# Computed values of mean nearest-neighbour distance and band gap for crystals of space group P1

The following table gives 11 crystals of space group P1 together with their mean nearest-neighbour distance and band gap, as obtained from PBEsol calculations run in VASP 6.6.1. Band gaps calculated with PBEsol are usually smaller than measured ones.

```json
[
  {"crystal": "SiGeSnO6", "mean nearest-neighbour distance (Å)": 1.7058, "band gap (eV)": 2.939},
  {"crystal": "TiSiGeSnO8", "mean nearest-neighbour distance (Å)": 1.7194, "band gap (eV)": 3.223},
  {"crystal": "SnO2", "mean nearest-neighbour distance (Å)": 1.9481, "band gap (eV)": 2.283},
  {"crystal": "ScGa2InN4", "mean nearest-neighbour distance (Å)": 1.9921, "band gap (eV)": 1.660},
  {"crystal": "HfTiW2O8", "mean nearest-neighbour distance (Å)": 2.0136, "band gap (eV)": 0.000},
  {"crystal": "Mg3ZnSi4P8", "mean nearest-neighbour distance (Å)": 2.2993, "band gap (eV)": 1.531},
  {"crystal": "Pt8SeS7", "mean nearest-neighbour distance (Å)": 2.3150, "band gap (eV)": 0.192},
  {"crystal": "Ga2CdSe4", "mean nearest-neighbour distance (Å)": 2.4353, "band gap (eV)": 0.613},
  {"crystal": "AlGa3In8P12", "mean nearest-neighbour distance (Å)": 2.4363, "band gap (eV)": 0.840},
  {"crystal": "Si4Ge4SnPb3", "mean nearest-neighbour distance (Å)": 2.4799, "band gap (eV)": 0.000},
  {"crystal": "Li2Sb2SeS3", "mean nearest-neighbour distance (Å)": 2.5974, "band gap (eV)": 0.000}
]
```

A larger band gap and a smaller mean nearest-neighbour distance tend to go together in these crystals, even if not every crystal fits the pattern. Look at AlGa3In8P12 and HfTiW2O8 to see that the rule is not strict: AlGa3In8P12 has a larger band gap (0.840 eV against 0.000 eV), but a larger mean nearest-neighbour distance (2.4363 Å against 2.0136 Å). The mean nearest-neighbour distance ranges from 1.7058 Å for SiGeSnO6 up to 2.5974 Å for Li2Sb2SeS3.